## Crystals of the NiAs type that contain silicon: lattice parameter c, mean nearest-neighbour distance and density

The table below lists the lattice parameter c, mean nearest-neighbour distance and density of 10 crystals of the NiAs type that contain silicon, calculated with PET-OMat-S in UPET. The mean atomic mass column needs no calculation of the crystal. The formula fixes it.

```
crystal	c (Å)	mean atomic mass (u)	mean nearest-neighbour distance (Å)	density (g/cm³)
SiC	4.76	20.05	2.040	3.92
NiSi	4.84	43.39	2.354	5.62
CoSi	5.01	43.51	2.323	5.80
SiGe	5.61	50.36	2.650	4.54
ZrSi	6.80	59.65	2.756	4.77
RuSi	6.01	64.58	2.435	7.48
SiSn	6.83	73.40	2.860	5.22
HfSi	6.69	103.29	2.724	8.54
PtSi	5.33	111.58	2.534	11.53
AuSi	5.68	112.53	2.649	10.13
```

In most cases a crystal with a larger lattice parameter c than another also has a larger mean nearest-neighbour distance. SiGe and RuSi break the rule: RuSi has a larger lattice parameter c (6.01 Å against 5.61 Å) and still a smaller mean nearest-neighbour distance (2.435 Å against 2.650 Å). The lattice parameter c ranges from 4.76 Å for SiC up to 6.83 Å for SiSn.